For 18 crystals of 5 elements, the Young's modulus, longitudinal speed of sound, Debye temperature and Poisson's ratio were obtained from PBEsol calculations carried out with VASP 6.6.1, and the results are collected in the following table.

| crystal | Young's modulus (GPa) | longitudinal speed of sound (km/s) | elastic Debye temperature (K) | Poisson's ratio |
|---|---|---|---|---|
| YScAlInN4 (P2/m) | 282 | 7.6 | 634 | 0.262 |
| HfSiGeSnO8 (Cmm2) | 309 | 7.5 | 632 | 0.280 |
| Sc2AlInSi4O14 (C2) | 154 | 7.9 | 577 | 0.345 |
| Hf2Nb2PC2N (I4/mmm) | 370 | 6.6 | 546 | 0.247 |
| BaSrHfTiO6 (I-4) | 254 | 6.6 | 535 | 0.255 |
| Ti2Al2RhIrRu2 (I4mm) | 294 | 6.3 | 474 | 0.289 |
| MgGa3InCdO8 (R3m) | 163 | 6.3 | 470 | 0.332 |
| Al4NiPtIrRu (Pmmm) | 242 | 5.7 | 421 | 0.310 |
| ZnBeGe2As2P2 (C2) | 127 | 5.7 | 411 | 0.233 |
| Ba2AlGaSi2H2 (Cm) | 99 | 5.0 | 371 | 0.189 |
| Zn3Be3TeSe3S2 (P31m) | 96 | 5.1 | 351 | 0.276 |
| Mg2ZnCdS2O2 (Pm) | 65 | 5.3 | 320 | 0.366 |
| Al4Ga2Sb3As2P (Pm) | 88 | 5.0 | 319 | 0.267 |
| Mg2Ge2SbAs2P (C2) | 62 | 4.6 | 272 | 0.316 |
| CsRbKCrF6 (F-43m) | 46 | 4.0 | 268 | 0.311 |
| BaSrC4S4N4 (C2) | 28 | 3.6 | 244 | 0.287 |
| ZnCd3Te2SeS (Cm) | 45 | 3.6 | 190 | 0.350 |
| Cs2InAgBr2Cl4 (I4/mmm) | 31 | 3.2 | 174 | 0.331 |

As a rule, those crystals whose longitudinal speed of sound is higher also have a Debye temperature that is higher. Not every pair follows the trend. Mg2ZnCdS2O2, whose longitudinal speed of sound is higher than that of Ba2AlGaSi2H2 (5.3 km/s versus 5.0 km/s), has a Debye temperature of 320 K, which is lower than the 371 K found for Ba2AlGaSi2H2.